**Calculated defect formation energy and maximum atomic spin moment for point defects in crystals that contain germanium**

Listed here are the defect formation energy and maximum atomic spin moment of 7 point defects in crystals that contain germanium. All values were obtained from PBE calculations run in VASP.

\begin{tabular}{lrrrr}
\hline
crystal & crystal structure & defect & defect formation energy (eV) & max. spin moment of an atom (μB) \\
\hline
SiGe & Pmc2\_1 & Si vacancy (next to 3 Ge and 1 Si), cell of 23 atoms & 2.656 & 0.000 \\
Si3Ge3N8 & R-3m & Ge vacancy (6-fold site), cell of 27 atoms & 6.815 & 0.396 \\
Mg4SiGeO8 & Ima2 & Mg vacancy (site 3 of 4), cell of 27 atoms & 8.456 & 0.433 \\
GeSn3O8 & Cmmm & Sn vacancy (site 2 of 2), cell of 23 atoms & 11.018 & 0.462 \\
Si3GeSn2N8 & Pm & Sn vacancy (site 2 of 2), cell of 27 atoms & 7.269 & 0.572 \\
Si2GeN4 & P2\_1/m & Si vacancy (site 2 of 2), cell of 27 atoms & 11.184 & 0.649 \\
Si2GeO6 & C2 & Si vacancy, cell of 35 atoms & 13.979 & 0.664 \\
\hline
\end{tabular}

- On the whole, maximum atomic spin moment increases along with defect formation energy: where the defect formation energy is higher, the maximum atomic spin moment is usually larger too.
- Exceptions exist, such as the Mg vacancy in Mg4SiGeO8 compared with the Sn vacancy in Si3GeSn2N8. The defect formation energy of the Mg vacancy in Mg4SiGeO8 (8.456 eV) is higher than that of the Sn vacancy in Si3GeSn2N8 (7.269 eV), but its maximum atomic spin moment (0.433 μB) is smaller than 0.572 μB.
- When only the 3 crystals that contain oxygen are considered, the mean defect formation energy is 11.151 eV. The rest average 6.981 eV.
- The highest defect formation energy in the table is found for the Si vacancy in Si2GeO6 (13.979 eV), and the lowest defect formation energy for the Si vacancy in SiGe (2.656 eV).